This entry gives the calculated volume per atom, density and formation energy for 13 crystals that contain indium, obtained with PBEsol in the unnamed plane-wave code. The formula of each crystal fixes its mean atomic mass, so this column is not a calculated result.

| crystal | structure | volume per atom (Å³) | density (g/cm³) | mean atomic mass (u) | formation energy (eV/atom) |
|---|---|---|---|---|---|
| Ga2In2SbAs3 | R3m | 26.91 | 5.521 | 89.5 | −0.157 |
| NbIn | R-3m | 20.32 | 8.489 | 103.9 | 0.236 |
| InTlBi2 | Pmma | 29.25 | 10.461 | 184.3 | 0.009 |
| GaIn2As2P | I-4m2 | 25.35 | 5.242 | 80.0 | −0.224 |
| AlGaIn4As6 | Cm | 26.22 | 5.306 | 83.8 | −0.247 |
| In6SbAs4P | Cm | 28.69 | 5.504 | 95.1 | −0.157 |
| InAu | R-3m | 21.43 | 12.078 | 155.9 | −0.140 |
| GaInTe2 | I4cm | 28.71 | 6.359 | 109.9 | −0.267 |
| AlInAsP | Pm | 23.99 | 4.287 | 61.9 | −0.337 |
| In3As2P | Imm2 | 27.23 | 5.339 | 87.5 | −0.196 |
| MnInAsSe | R3m | 26.34 | 5.102 | 80.9 | −0.158 |
| InAu6Bi5 | R32 | 24.56 | 13.192 | 195.1 | −0.085 |
| Sc6In2O | Fm-3m | 19.44 | 4.891 | 57.3 | −1.009 |

As a rule, the formation energy is higher where the density is higher, with some exceptions. Against the trend, the formation energy of GaInTe2 is lower than that of MnInAsSe, −0.267 eV/atom against −0.158 eV/atom, although its density is higher, 6.359 g/cm³ against 5.102 g/cm³. At 0.236 eV/atom, the formation energy of NbIn is the highest in the table. The lowest formation energy belongs to Sc6In2O, with −1.009 eV/atom.